This table covers 9 antimony vacancies and gives outward shift of the neighbours and defect formation energy for each. The values come from PET-MAD-S 1.6 calculations run in UPET.

```
crystal      crystal structure                                                defect  mean outward shift of neighbours (Å)  defect formation energy (eV)
Ni3Pt3Sb2                P-4m2  Sb vacancy (next to 4 Ni and 8 Pt), cell of 31 atoms                                −0.062                           0.8
CdSnSb2                   P3m1  Sb vacancy (next to 3 Cd and 1 Sn), cell of 35 atoms                                 0.108                           1.0
InB4Sb4P                   I-4                          Sb vacancy, cell of 29 atoms                                 0.039                           1.3
ZnGeSb2                  I-42d                          Sb vacancy, cell of 31 atoms                                −0.028                           1.9
Al2Ga3Sb4As               Imm2            Sb vacancy (site 1 of 4), cell of 49 atoms                                −0.066                           3.3
Ga2InSb2As                P3m1           Sb vacancy (next to 4 Ga), cell of 23 atoms                                −0.021                           3.3
Al5GaSb6                    Pm            Sb vacancy (site 6 of 6), cell of 23 atoms                                −0.175                           3.8
LaScSb                  I4/mmm                          Sb vacancy, cell of 29 atoms                                −0.028                           4.3
AlAgSb4O12                P2/m            Sb vacancy (site 1 of 2), cell of 35 atoms                                 0.108                           9.1
```

Across these rows, outward shift of the neighbours and defect formation energy vary without a clear pattern. The 3 crystals that contain gallium have a mean outward shift of the neighbours of −0.087 Å. The others average 0.023 Å.

Defects are treated as neutral. Atoms are exchanged with the pure elements, and the energies refer to that.